**Calculated defect formation energy and density of states near the Fermi level for point defects in crystals that contain molybdenum**

This table covers 8 point defects in crystals that contain molybdenum. It gives their defect formation energy and density of states near the Fermi level, calculated with PBEsol. The program was Quantum ESPRESSO.

| crystal | crystal structure | defect | defect formation energy (eV) | DOS within 0.4 eV of the Fermi level (states/eV per atom) |
|---|---|---|---|---|
| VMoB4 | Pmmm | B vacancy (site 2 of 2), cell of 23 atoms | -0.27 | 0.39 |
| NbMo | Cmmm | Nb-on-Mo antisite, −1.5% biaxial strain in the (100) plane, cell of 32 atoms | 0.00 | 0.68 |
| WMoSi2C4 | P3m1 | C vacancy (next to 3 Mo and 1 Si), cell of 31 atoms | 0.73 | 0.32 |
| TaMoN2 | P3m1 | H interstitial, cell of 33 atoms | 1.33 | 0.31 |
| CrMo3C2N2 | P-6m2 | C vacancy, cell of 31 atoms | 1.67 | 0.46 |
| VMo3N4 | P-3m1 | Mo vacancy (site 1 of 2), cell of 31 atoms | 2.07 | 0.45 |
| BaMoO3 | cubic perovskite | Ba-on-Mo antisite, cell of 35 atoms | 2.43 | 0.31 |
| CrMoC2 | P6_3/mmc | Cr vacancy, cell of 31 atoms | 6.05 | 0.46 |

No consistent relation between the density of states near the Fermi level and the defect formation energy appears in this set. The defect formation energy ranges from -0.27 eV for the B vacancy in VMoB4 to 6.05 eV for the Cr vacancy in CrMoC2. Of the crystals listed, 3 contain carbon. Mean defect formation energy: 2.82 eV. Mean for the remainder: 1.11 eV.

All defects carry no charge. Energies are given for exchange of atoms with the pure elements.